## Computed outward shift of the neighbours, gap between filled and empty levels and maximum shift of a host atom of point defects in crystals that contain zinc

Listed here are 18 point defects in crystals that contain zinc with their outward shift of the neighbours, gap between filled and empty levels and maximum shift of a host atom. These are calculated values, obtained with PBE in the unnamed code, not measurements.

```
crystal,crystal structure,defect,mean outward shift of neighbours (Å),gap between filled and empty levels (eV),max. shift of a host atom (Å)
Zn2CdSe3,P3m1,"Cd vacancy (site 1 of 2), cell of 47 atoms",-0.2,0.000,0.25
MgZnW2O8,P2,"W vacancy (site 2 of 2), cell of 23 atoms",0.2,0.000,0.36
MgZnO2,Cm,"Mg vacancy (site 3 of 4), cell of 31 atoms",0.2,0.000,0.26
ZnCdO2,Cm,"Cd vacancy, +3% biaxial strain in the (10-10) plane, cell of 35 atoms",0.2,0.000,0.26
Li2ZnSeO,P4/mmm,"Se-on-Zn antisite, cell of 40 atoms",0.0,0.021,0.35
ZnRh2O4,spinel,"Rh-on-Zn antisite, cell of 56 atoms",0.1,0.472,0.08
MgZn4O5,R3m,"O vacancy (site 1 of 5), cell of 29 atoms",-0.1,0.748,0.17
Zn2CdTe3,P3m1,"Cd-on-Zn antisite (site 1 of 2), cell of 24 atoms",0.1,0.750,0.17
MgZn2O3,P3m1,"O vacancy (site 5 of 6), cell of 35 atoms",-0.1,0.857,0.31
MgZn5O6,P3m1,"O vacancy (site 1 of 6), cell of 35 atoms",-0.2,1.128,0.28
MnZnS2,Cm,"Zn-on-Mn antisite, cell of 32 atoms",0.0,1.207,0.04
MgZn2CdTe4,P-4m2,"Te vacancy (next to 2 Mg and 2 Zn), cell of 31 atoms",-0.2,1.324,1.19
MgZnGe4O10,Amm2,"O vacancy (site 6 of 6), cell of 47 atoms",0.1,1.554,0.76
ZnAlInO4,R3m,"In-on-Al antisite, cell of 49 atoms",0.2,1.632,0.23
Zn4SeS3,Amm2,"Se vacancy, cell of 47 atoms",-0.2,1.648,0.70
Mg3Zn5O8,Cm,"Mg-on-Zn antisite (site 1 of 4), cell of 32 atoms",0.0,1.696,0.03
MgZn2S3,R3m,"S vacancy (site 1 of 6), cell of 35 atoms",-0.1,1.719,0.83
Mg3Zn2O5,R-3m,"Zn-on-Mg antisite (site 1 of 2), cell of 40 atoms",0.0,2.269,0.03
```

For these crystals the outward shift of the neighbours and the maximum shift of a host atom appear unrelated, at least in any way that is clear from the table.